Calculated values: outward shift of the neighbours and defect formation energy of magnesium vacancies

For 11 magnesium vacancies, the outward shift of the neighbours and defect formation energy were computed with MACE-MPA-0 using MACE 0.3.16, and the results are given in the table.

| crystal | crystal structure | defect | mean outward shift of neighbours (Å) | defect formation energy (eV) |
|---|---|---|---|---|
| MgO | rock salt | Mg vacancy, cell of 31 atoms | 0.106 | 6.849 |
| Mg3Zn4CdO8 | Pm | Mg vacancy (site 2 of 3), cell of 31 atoms | 0.327 | 6.637 |
| Mg3ZnO4 | Pmmm | Mg vacancy (site 1 of 2), cell of 31 atoms | 0.115 | 5.994 |
| Mg2SeS | R3m | Mg vacancy (next to 3 S and 1 Se), cell of 31 atoms | 0.024 | 4.773 |
| LiMgN | Pnma | Mg vacancy, cell of 23 atoms | -0.004 | 3.049 |
| Mg2MnB6 | C2/m | Mg vacancy, cell of 26 atoms | 0.005 | 1.860 |
| Mg2Au3 | P-3m1 | Mg vacancy, cell of 29 atoms | -0.063 | 1.725 |
| Mg6SbAs3 | Cm | Mg vacancy (site 1 of 6), cell of 29 atoms | 0.066 | 1.514 |
| MgHf3N4 | Pm-3m | Mg vacancy, cell of 31 atoms | 0.076 | 1.388 |
| MgAl2Cu | Cmcm | Mg vacancy, cell of 31 atoms | -0.028 | 1.177 |
| Mg14SiBi | Amm2 | Mg vacancy (site 6 of 7), cell of 31 atoms | -0.146 | 0.248 |

As a rule, though with some exceptions, the outward shift of the neighbours is larger for crystals whose defect formation energy is higher. Compared with the Mg vacancy in MgHf3N4, the Mg vacancy in LiMgN has a higher defect formation energy (3.049 eV versus 1.388 eV) but a smaller outward shift of the neighbours (-0.004 Å versus 0.076 Å), contrary to the general pattern. The largest outward shift of the neighbours belongs to the Mg vacancy in Mg3Zn4CdO8 (0.327 Å), the smallest to the Mg vacancy in Mg14SiBi (-0.146 Å).

The defects are neutral, and their energies refer to atoms exchanged with the pure elements.